# Crystals of space group F-43m that contain tin and their maximum atomic spin moment, lattice parameter a and formation energy

Listed here are 6 crystals of space group F-43m that contain tin together with their maximum atomic spin moment, lattice parameter a and formation energy. The calculations used r2SCAN as implemented in the unnamed plane-wave code. The mean atomic mass is not a calculated result. It follows from the formula.

\begin{tabular}{lrrrr}
\hline
crystal & mean atomic mass (u) & max. spin moment of an atom (μB) & a (Å) & formation energy (eV/atom) \\
\hline
Fe2NiSn & 72.27 & 3.02 & 5.9917 & 0.00 \\
Fe2RuSn & 82.87 & 3.03 & 6.1140 & 0.03 \\
Fe2CoSn & 72.33 & 2.95 & 5.9722 & 0.06 \\
Fe2PtSn & 106.37 & 3.14 & 6.2151 & -0.12 \\
Fe2IrSn & 105.66 & 3.12 & 6.1542 & -0.04 \\
TiNi4SnO8 & 37.81 & 1.64 & 8.4244 & -1.75 \\
\hline
\end{tabular}

Fe2PtSn and TiNi4SnO8 mark the two ends of the range in maximum atomic spin moment, with 3.14 μB and 1.64 μB. Crystals with a higher mean atomic mass mostly have a larger maximum atomic spin moment as well. The trend does not hold for Fe2CoSn and Fe2NiSn. Although the mean atomic mass of Fe2CoSn is higher (72.33 u versus 72.27 u), its maximum atomic spin moment is smaller (2.95 μB versus 3.02 μB).